Exercise: mean nearest-neighbour distance and minimum direct gap of crystals of space group P-4m2 that contain oxygen

The mean nearest-neighbour distance and minimum direct gap of 15 crystals of space group P-4m2 that contain oxygen are given below. These values come from calculations with r2SCAN in VASP.

| crystal | mean nearest-neighbour distance (Å) | minimum direct gap (eV) |
|---|---|---|
| MgCd3O4 | 2.123 | 0.60 |
| TaBiO4 | 2.129 | 1.64 |
| YNbO4 | 2.093 | 2.50 |
| MgZnO2 | 1.967 | 2.51 |
| La2O3 | 2.413 | 2.53 |
| ZrTiO4 | 1.987 | 2.85 |
| HfTiO4 | 1.976 | 2.85 |
| LaTaO4 | 2.159 | 3.05 |
| ZrSiO4 | 1.869 | 3.21 |
| Hf4SiGeSn2O16 | 1.857 | 3.97 |
| Hf4Ti2SiGeO16 | 1.801 | 4.29 |
| ZrHfO4 | 2.065 | 4.93 |
| ZrHf3O8 | 2.057 | 4.96 |
| ZrSi3O8 | 1.639 | 5.24 |
| Si3GeO8 | 1.612 | 5.54 |

For Si3GeO8 the minimum direct gap is 5.54 eV, the largest value in the table. For MgCd3O4 it is 0.60 eV, the smallest value. Next we compare the minimum direct gap with the mean nearest-neighbour distance. Crystals with a larger minimum direct gap mostly have a smaller mean nearest-neighbour distance. An example against the trend is LaTaO4 compared with MgZnO2. With 3.05 eV against 2.51 eV, LaTaO4 has the larger minimum direct gap. Its mean nearest-neighbour distance, however, is larger: 2.159 Å against 1.967 Å.